### Crystals that contain aluminium: formation energy and density of states near the Fermi level

The rows hold 8 crystals that contain aluminium. Their formation energy and density of states near the Fermi level are calculated values, obtained with r2SCAN in VASP. The mean atomic mass is not a calculated result. It follows from the formula.

| crystal | mean atomic mass (u) | formation energy (eV/atom) | DOS within 0.2 eV of the Fermi level (states/eV per atom) |
|---|---|---|---|
| SrAl2Ge2 (P-3m1) | 57 | -0.4901 | 0.06 |
| AlP (P6_3/mmc) | 29 | -0.4266 | 0.10 |
| AlPt (CsCl type) | 111 | -0.9972 | 0.31 |
| Hf2AlN (P6_3/mmc) | 99 | -1.2222 | 0.33 |
| Al3Ru4Mo (I4/mmm) | 73 | -0.6421 | 0.35 |
| MgAlPt2 (P2_1) | 110 | -0.9470 | 0.39 |
| Al3NiRhIr (P4mm) | 72 | -0.9668 | 0.39 |
| TiTaAl2 (I4/mmm) | 71 | -0.3876 | 0.54 |

- Mean atomic mass and formation energy run in opposite directions, as a rule. A higher mean atomic mass mostly comes with a lower formation energy.
- One exception is AlPt. Its mean atomic mass is higher than that of Hf2AlN, 111 u against 99 u. Yet its formation energy is higher, -0.9972 eV/atom against -1.2222 eV/atom.
- Al3NiRhIr and TiTaAl2 have nearly the same mean atomic mass, 72 u and 71 u. Their formation energy differs clearly, -0.9668 eV/atom against -0.3876 eV/atom.
- No crystal in the table exceeds TiTaAl2 in formation energy, at -0.3876 eV/atom. None falls below Hf2AlN, at -1.2222 eV/atom.